The density, volume per atom and formation energy of crystals of space group Pmn2_1

Below are calculated values for 15 crystals of space group Pmn2_1. The table gives the density, volume per atom and formation energy, computed with MACE-MPA-0 in MACE 0.3.16. The mean atomic mass comes from the formula, not from the calculations.

| crystal | density (g/cm³) | mean atomic mass (u) | volume per atom (Å³) | formation energy (eV/atom) |
|---|---|---|---|---|
| GaHO2 | 5.19 | 26 | 8.214 | -1.71 |
| Li2CdGeO4 | 4.43 | 33 | 12.313 | -1.91 |
| MnCoSeC | 6.89 | 51 | 12.336 | 0.10 |
| Zn3WN4 | 7.22 | 55 | 12.532 | -0.29 |
| HfCo2MoSi2 | 9.32 | 75 | 13.315 | -0.70 |
| Ru2SiGe | 8.73 | 76 | 14.394 | -0.44 |
| AlNiPtAs | 9.73 | 89 | 15.169 | -0.50 |
| NiCuAgSn | 9.41 | 87 | 15.393 | 0.01 |
| CdTeO4 | 5.46 | 51 | 15.398 | -1.07 |
| NiPtGe2 | 10.73 | 100 | 15.443 | -0.38 |
| ZrTaIr2Si2 | 12.70 | 119 | 15.535 | -0.99 |
| ScVAlAs | 4.92 | 49 | 16.698 | -0.45 |
| Ba2CdHgO4 | 7.38 | 81 | 18.319 | -1.75 |
| InBAsP | 4.90 | 58 | 19.610 | 0.06 |
| Ag3PSe4 | 5.39 | 84 | 25.842 | -0.12 |

The highest formation energy belongs to MnCoSeC, at 0.10 eV/atom. The lowest belongs to Li2CdGeO4, at -1.91 eV/atom. In this table, the formation energy and the mean atomic mass show no clear relation.